For this part of the report, 14 single layers were calculated with MS2 in GPAW, and their ionisation energy and electron affinity are given in the table. For the geometry, structures that had previously been relaxed with r2SCAN were used.

```
crystal,ionisation energy (eV),electron affinity (eV)
WMoSe4,5.4,3.9
WSeS,5.5,3.9
HfSnO3,5.7,2.1
SnO,5.8,2.6
MoSeS,5.8,4.3
Ga8Te2Se5S,5.9,3.7
VSeS,6.0,5.5
HfSeS,6.1,5.0
Ga8Se5S3,6.2,3.7
ZnI2,6.3,4.0
CoBr2,6.5,5.0
CdI2,6.6,3.8
ZnCoBr4,6.6,4.9
MgI2,6.7,2.5
```

The ionisation energy and the electron affinity did not appear to be related in any clear way. The ionisation energy ranged from 5.4 eV for WMoSe4 to 6.7 eV for MgI2. Splitting the table into the 3 crystals that contain iodine and the rest gave a mean ionisation energy of 6.5 eV for the first group and 6.0 eV for the second.